The elastic constant C12, Poisson's ratio and density of crystals that contain carbon

Below you will find 20 crystals that contain carbon. Their elastic constant C12, Poisson's ratio and density were calculated with PET-MAD-S 1.6, and UPET was the program used. The mean atomic mass in the table is not a calculated result. It follows directly from the chemical formula.

| crystal | structure | C12 (GPa) | Poisson's ratio | mean atomic mass (u) | density (g/cm³) |
|---|---|---|---|---|---|
| CaP2C | R-3m | 22.4 | 0.4149 | 28.51 | 1.8 |
| La3InC | Pm-3m | 41.8 | 0.2709 | 108.71 | 6.4 |
| Ga13C2 | R-3m | 42.6 | 0.2770 | 62.03 | 5.3 |
| Si5C | P3m1 | 54.3 | 0.2508 | 25.41 | 2.5 |
| Si2GeSnC2 | I-4m2 | 58.5 | 0.2337 | 45.26 | 4.9 |
| Zr6AlSiC4 | P-6m2 | 89.2 | 0.2272 | 54.20 | 5.8 |
| LaRuC | P4/nmm | 91.9 | 0.2876 | 84.00 | 7.2 |
| Nb4CN2 | I-4m2 | 118.5 | 0.3167 | 58.81 | 8.0 |
| HfTi4NbC6 | P3m1 | 124.4 | 0.2060 | 44.58 | 6.9 |
| Ta4NbC5 | R-3m | 131.8 | 0.2675 | 87.68 | 13.1 |
| Ta6NbC7 | R-3m | 132.0 | 0.2669 | 90.19 | 13.5 |
| AlWC2 | P3m1 | 159.8 | 0.3698 | 58.71 | 7.8 |
| NbWC | R3m | 165.6 | 0.3573 | 96.25 | 12.1 |
| Hf2Mo2CN3 | R-3m | 174.1 | 0.2621 | 75.36 | 11.2 |
| ZrTa5CN5 | P3m1 | 181.5 | 0.2186 | 89.83 | 13.6 |
| WC | wurtzite | 200.4 | 0.4320 | 97.93 | 13.0 |
| Hf2Ta3C5 | I4/mmm | 209.2 | 0.2384 | 95.99 | 13.7 |
| HfTa3C4 | P4/mmm | 227.7 | 0.2495 | 96.17 | 14.0 |
| ZrNb2CN2 | I4/mmm | 229.4 | 0.2729 | 52.84 | 7.6 |
| TiNb2CN2 | I4/mmm | 263.2 | 0.2788 | 45.62 | 7.1 |

It is worth checking whether Poisson's ratio and mean atomic mass are related. For these crystals, no clear link can be seen. Splitting the table into two groups helps. Those that contain tungsten, 3 crystals in all, average 0.3864 in Poisson's ratio, compared with 0.2670 for the rest. Even with almost the same Poisson's ratio, 0.2508 for Si5C and 0.2495 for HfTa3C4, these two crystals differ clearly in mean atomic mass, at 25.41 u and 96.17 u.